# Density of states near the Fermi level, volume per atom and density computed for crystals that contain aluminium

For 11 crystals that contain aluminium, the density of states near the Fermi level, volume per atom and density were calculated with PBEsol in GPAW and are given in the table.

| crystal | structure | DOS within 0.2 eV of the Fermi level (states/eV per atom) | volume per atom (Å³) | density (g/cm³) |
|---|---|---|---|---|
| AlCuRu2 | Pmn2_1 | 0.939 | 13.06 | 9.30 |
| Sr5AlCd4 | P4/mmm | 0.670 | 31.06 | 4.89 |
| TiNbAl3IrRu4 | Amm2 | 0.397 | 13.99 | 9.71 |
| BeAlB | half-Heusler | 0.037 | 10.12 | 2.56 |
| Al2Cu5Ag | R-3m | 0.267 | 12.84 | 7.75 |
| ZrAlInC | P-6m2 | 0.539 | 16.42 | 6.20 |
| AlCuAgRh | F-43m | 0.445 | 14.02 | 8.92 |
| AlAs | P6_3/mmc | 0.264 | 21.93 | 3.86 |
| AlCoPt | half-Heusler | 1.304 | 15.91 | 9.78 |
| Al3NiAg3 | Cm | 0.238 | 14.91 | 7.37 |
| Al7Mo | Pm-3 | 0.261 | 15.80 | 3.74 |

A tendency is seen for the density to be higher in crystals whose density of states near the Fermi level is higher. Sr5AlCd4 does not follow this tendency. Compared with TiNbAl3IrRu4, it has the higher density of states near the Fermi level (0.670 states/eV per atom against 0.397 states/eV per atom), but the lower density (4.89 g/cm³ against 9.71 g/cm³). The density of states near the Fermi level of Al2Cu5Ag (0.267 states/eV per atom) is close to that of AlAs (0.264 states/eV per atom), while the density differs markedly: 7.75 g/cm³ against 3.86 g/cm³. Crystals that contain copper, 3 in number, have a mean density of 8.66 g/cm³. For the others the mean is 6.01 g/cm³. Calculations of this kind do not establish that every crystal listed can be synthesised, and some are known only as hypothetical structures.